We calculated the band gaps of 12 crystals that contain sulfur with rev-vdW-DF2 as implemented in Quantum ESPRESSO 7.5, and the table that follows reports the values obtained. All calculations start from crystal structures that had been relaxed beforehand with PBE. The mean atomic mass listed for each crystal follows from its formula alone and does not come from the calculations.

\begin{tabular}{lrr}
\hline
crystal & band gap (eV) & mean atomic mass (u) \\
\hline
AgPS3 (C2/m) & 1.23 & 47.0 \\
ZnS (P6\_3mc) & 1.86 & 48.7 \\
TiPbS3 (Amm2) & 0.60 & 70.2 \\
Ge2TeS (Pm) & 0.36 & 76.2 \\
LiPS3 (C2/m) & 1.71 & 26.8 \\
Sn2Pb2TeSeS2 (Pmm2) & 0.00 & 115.3 \\
NaPS3 (C2/m) & 1.86 & 30.0 \\
Pb2TeS (Pm) & 0.52 & 143.5 \\
Hg6TeS5 (P3m1) & 0.00 & 124.3 \\
KPS3 (C2/m) & 1.78 & 33.3 \\
Mg3Se2S (P3m1) & 2.52 & 43.8 \\
SnPbSeS (Pmm2) & 0.00 & 109.2 \\
\hline
\end{tabular}

Crystals with a higher mean atomic mass tend to have a smaller band gap, although the trend is not strict. One pair that departs from this trend is Pb2TeS and SnPbSeS. Although the mean atomic mass of Pb2TeS is higher (143.5 u compared with 109.2 u), its band gap of 0.52 eV is larger than the 0.00 eV found for SnPbSeS. Along the series LiPS3 1.71 eV, NaPS3 1.86 eV, KPS3 1.78 eV, in which a single element is replaced by the next heavier member of its group, the band gap does not change in one direction throughout.